All maximum atomic spin moment and maximum gap near the Fermi level values for the 7 hydrogen interstitials below were calculated in the unnamed code at the r2SCAN+rVV10 level. The calculations start from structures that had already been relaxed with r2SCAN.

```
crystal    crystal structure                            defect  max. spin moment of an atom (μB)  max. gap near the Fermi level (eV)
C                   P6_3/mmc  H interstitial, cell of 73 atoms                              0.14                               1.702
CaMo2PbO8                I-4  H interstitial, cell of 25 atoms                              0.41                               1.809
CaI2                    Pnnm  H interstitial, cell of 25 atoms                              0.49                               1.772
CrPb2O5                 C2/m  H interstitial, cell of 33 atoms                              0.70                               1.052
Rb2MnS2                 Ibam  H interstitial, cell of 31 atoms                              4.22                               1.460
MnS                     R-3m  H interstitial, cell of 29 atoms                              4.29                               1.403
MnCdSe2                   Cm  H interstitial, cell of 33 atoms                              4.32                               1.158
```

In general, a larger maximum gap near the Fermi level goes along with a smaller maximum atomic spin moment in this set. The H interstitial in MnS and the H interstitial in CrPb2O5 go against this: the H interstitial in MnS has the larger maximum gap near the Fermi level of the two (1.403 eV against 1.052 eV), yet its maximum atomic spin moment is larger (4.29 μB against 0.70 μB).